Table of maximum zone-centre phonon frequency without LO shift, lattice parameter c and volume per atom for crystals of the NiAs type that contain selenium

This update covers 8 crystals of the NiAs type that contain selenium, with the maximum zone-centre phonon frequency without LO shift, lattice parameter c and volume per atom of each calculated with PET-OMat-S in UPET 0.3.1.

\begin{tabular}{lrrr}
\hline
crystal & max. phonon at Γ, no LO shift (cm⁻¹) & c (Å) & volume per atom (Å³) \\
\hline
ZrSe & 209.04 & 7.577 & 19.97 \\
PbSe & 144.45 & 7.560 & 30.49 \\
SnSe & 145.39 & 7.392 & 28.33 \\
TiSe & 259.33 & 6.736 & 17.23 \\
CdSe & 156.98 & 6.688 & 24.06 \\
MnSe & 184.86 & 5.964 & 19.12 \\
NiSe & 221.49 & 5.195 & 15.39 \\
CoSe & 223.63 & 5.194 & 14.75 \\
\hline
\end{tabular}

ZrSe comes out on top for lattice parameter c with 7.577 Å, while CoSe sits at the bottom with 5.194 Å. Where the volume per atom is larger, the lattice parameter c is usually larger too. The trend does not hold for SnSe compared with ZrSe. With 28.33 Å³ against 19.97 Å³, SnSe has the larger volume per atom, but its lattice parameter c of 7.392 Å is smaller than that of ZrSe, which is 7.577 Å.